## Films that contain tantalum, mean nearest-neighbour distance and density of states near the Fermi level

Data: mean nearest-neighbour distance and density of states near the Fermi level of 16 films that contain tantalum, each value calculated in VASP with PBEsol.

| crystal | crystal structure | film | mean nearest-neighbour distance (Å) | DOS within 0.2 eV of the Fermi level (states/eV per atom) |
|---|---|---|---|---|
| Ta3W3Se2O10(100) | – | 10 Å, Se at the surface | 2.062 | 0.452 |
| TaW3(110) | Fm-3m | 9.0 Å | 2.685 | 0.728 |
| HfTaB2(110) | P4/mmm | 4.7 Å | 2.276 | 0.546 |
| Ta3V2C5(001) | – | 11 Å, V at the surface | 2.099 | 0.444 |
| Ta3Nb2C5(001) | – | 11 Å, Nb at the surface | 2.174 | 0.327 |
| Ti2TaW3(11-20) | P3m1 | 9.0 Å | 2.638 | 1.166 |
| TaMo4(0001) | R-3m | 18.2 Å | 2.648 | 0.680 |
| TaNb2CN2(001) | Immm | 14.0 Å | 2.144 | 0.459 |
| HfTaSi(010) | Pnma | 3.6 Å | 2.584 | 0.768 |
| TaWSi4(100) | Cmmm | 9.1 Å | 2.577 | 0.521 |
| TaMoN2(10-10) | – | 8 Å, N at the surface | 2.128 | 0.463 |
| ZrTa2C3(001) | I4/mmm | 6.8 Å | 2.187 | 0.252 |
| HfTaC2(11-20) | R-3m | 9.6 Å | 2.166 | 0.367 |
| TaWN2(11-20) | P-6m2 | 8.7 Å | 2.112 | 0.353 |
| ZrTaN2(10-10) | P-3m1 | 7.8 Å | 2.149 | 0.510 |
| TaReTe2S2(110) | Imm2 | 10.2 Å | 2.470 | 0.476 |

Highest value of mean nearest-neighbour distance: TaW3(110), 2.685 Å. Lowest value: Ta3W3Se2O10(100), 2.062 Å. Crystals with a higher density of states near the Fermi level mostly have a larger mean nearest-neighbour distance as well. Compare Ta3W3Se2O10(100) with ZrTa2C3(001): the density of states near the Fermi level is 0.452 states/eV per atom and 0.252 states/eV per atom, so Ta3W3Se2O10(100) has the higher density of states near the Fermi level. The mean nearest-neighbour distance of Ta3W3Se2O10(100) (2.062 Å) is nevertheless smaller than that of ZrTa2C3(001) (2.187 Å). Likewise, TaMoN2(10-10) has a higher density of states near the Fermi level than Ta3Nb2C5(001) (0.463 states/eV per atom vs. 0.327 states/eV per atom) and nevertheless a smaller mean nearest-neighbour distance (2.128 Å vs. 2.174 Å).